The table below lists the elastic constant C13, elastic constant C44, shear modulus and formation energy of 10 crystals of space group R-3m that contain arsenic, calculated with PBEsol in VASP.

```
crystal	C13 (GPa)	C44 (GPa)	shear modulus (GPa)	formation energy (eV/atom)
K4ZnAs2	7	4.39	8	-0.4195
K4HgAs2	8	5.04	8	-0.4229
K3Cu3As2	19	16.48	13	-0.2709
Sr2AsBr	19	18.50	19	-1.6427
Ca2AsCl	21	19.33	21	-1.6759
Ca2AsI	19	19.38	21	-1.4985
SrSn2As2	30	43.59	31	-0.5647
Sc2AsSe	62	74.06	57	-1.5944
Sc2AsS	68	83.55	64	-1.7199
Sc2AsO	90	96.36	67	-2.0381
```

Crystals with a higher shear modulus tend to have a lower formation energy. One exception is SrSn2As2, whose shear modulus of 31 GPa is higher than the 19 GPa of Sr2AsBr, whilst its formation energy, −0.5647 eV/atom, is higher than −1.6427 eV/atom. A further exception appears when Sc2AsSe is compared with Ca2AsCl. The shear modulus of Sc2AsSe is higher, at 57 GPa versus 21 GPa, while the formation energy of Sc2AsSe is higher, at −1.5944 eV/atom versus −1.6759 eV/atom.